Every value in the table below is a calculated one: the unnamed code was used with PBE to obtain the mean nearest-neighbour distance, density, formation energy and net spin moment per atom of 9 crystals of three elements.

| crystal | structure | mean nearest-neighbour distance (Å) | density (g/cm³) | formation energy (eV/atom) | net moment per atom (μB) |
|---|---|---|---|---|---|
| VWO4 | P-42_1m | 1.932 | 7.8 | -2.1569 | 0.12 |
| YTiO3 | Pnma | 2.084 | 5.3 | -3.2033 | 0.20 |
| GdScO3 | Pnma | 2.139 | 6.5 | -3.4926 | 1.40 |
| Mn2FeO3 | P-3m1 | 2.194 | 5.6 | -1.1164 | 0.00 |
| TiPbN2 | P-6m2 | 2.231 | 7.6 | 0.2122 | 0.25 |
| Fe3Co4Ni5 | Pmmm | 2.488 | 8.7 | -0.0535 | 1.49 |
| Fe5Pd3Rh2 | P4/mmm | 2.654 | 9.8 | -0.0312 | 1.68 |
| Mn2SbCl | P-6m2 | 2.776 | 4.9 | -0.0379 | 0.00 |
| LaCrSb3 | Pbcm | 2.921 | 7.1 | -0.4927 | 0.47 |

As a rule, though not without exceptions, the crystals whose net spin moment per atom is larger also have a higher density. Not every pair follows this pattern. Compare GdScO3 and VWO4: GdScO3 has the larger net spin moment per atom, 1.40 μB to 0.12 μB, and still its density, 6.5 g/cm³, is lower than the 7.8 g/cm³ of VWO4. The mean net spin moment per atom is 1.06 μB for the 3 crystals that contain iron and 0.41 μB for all other crystals in the table.